### Crystals that contain indium compared by volume per atom, effective electron mass, band gap and effective hole mass

For 14 crystals that contain indium, the volume per atom, effective electron mass, band gap and effective hole mass listed here come from calculations with HSE06, carried out in VASP.

```
crystal       structure  volume per atom (Å³)  electron mass (mₑ)  band gap (eV)  hole mass (mₑ)
GaIn6As7             R3                 27.56                0.03            0.5           0.074
In6AsN5            P31m                 17.11                0.05            0.4           0.149
In6SbAsP4          C222                 27.50                0.06            0.8           0.132
In2S3              R-3c                 22.12                0.11            1.5           0.666
ZnIn2Se4          P-42m                 27.58                0.15            1.8           0.356
In2S3                Cc                 26.75                0.24            2.7           1.033
InSiCN             P3m1                 12.51                0.25            2.7           0.558
In2Ge2O7           C2/m                 12.98                0.28            3.9           1.404
AlIn2Si3C3N3       P31m                 11.74                0.30            3.4           0.488
InCdAgSiSe4         I-4                 28.95                0.40            1.0           0.705
In3Os          P4_2/mnm                 22.59                0.53            0.8           0.462
Na2InH4O4F       P4/nmm                 12.66                0.54            5.1           4.287
In3Ru          P4_2/mnm                 22.29                0.64            0.6           0.304
VInO4            I4_1/a                 10.97                1.01            3.2           1.767
```

- At one end of the range stands Na2InH4O4F, whose effective hole mass of 4.287 mₑ is the largest here. At the other end is GaIn6As7, with 0.074 mₑ.
- There is a general trend linking the two properties. Crystals whose effective hole mass is larger mostly have a band gap that is larger too.
- Not every crystal follows suit. Although InCdAgSiSe4 exceeds AlIn2Si3C3N3 in effective hole mass, with 0.705 mₑ against 0.488 mₑ, its band gap of 1.0 eV is smaller than that of AlIn2Si3C3N3, which is 3.4 eV.